Table of density and mean nearest-neighbour distance for crystals of space group P6_3mc

Here are the density and mean nearest-neighbour distance of 12 crystals of space group P6_3mc, as obtained from PET-MAD-S 1.6 calculations with UPET 0.3.1. Unlike the other columns, the mean atomic mass comes from the formula, not from the calculations.

```
crystal  density (g/cm³)  mean nearest-neighbour distance (Å)  mean atomic mass (u)
TiSi2C3              3.5                               1.9047                  23.3
HfSi2C3              6.2                               1.9249                  45.1
Ga3As2P              4.9                               2.4082                  65.0
K6ZnSe4              2.9                               2.9413                  56.0
TiGeO4               2.3                               1.7421                  30.7
ZnTlGe               7.5                               2.5854                 114.1
ScAuGe               9.3                               2.6737                 104.9
MgCd4O5              6.0                               2.1197                  55.4
ZnPbSeS              6.1                               2.5312                  95.9
ZrSi2C3              4.1                               1.9312                  30.6
Ge3Pb                6.4                               2.5493                 106.3
HgTe                 7.7                               2.8423                 164.1
```

There is a tendency for the mean atomic mass to be higher where the mean nearest-neighbour distance is larger. K6ZnSe4 and Ge3Pb go against this: the mean nearest-neighbour distance of K6ZnSe4 is larger (2.9413 Å against 2.5493 Å), yet its mean atomic mass is lower (56.0 u against 106.3 u).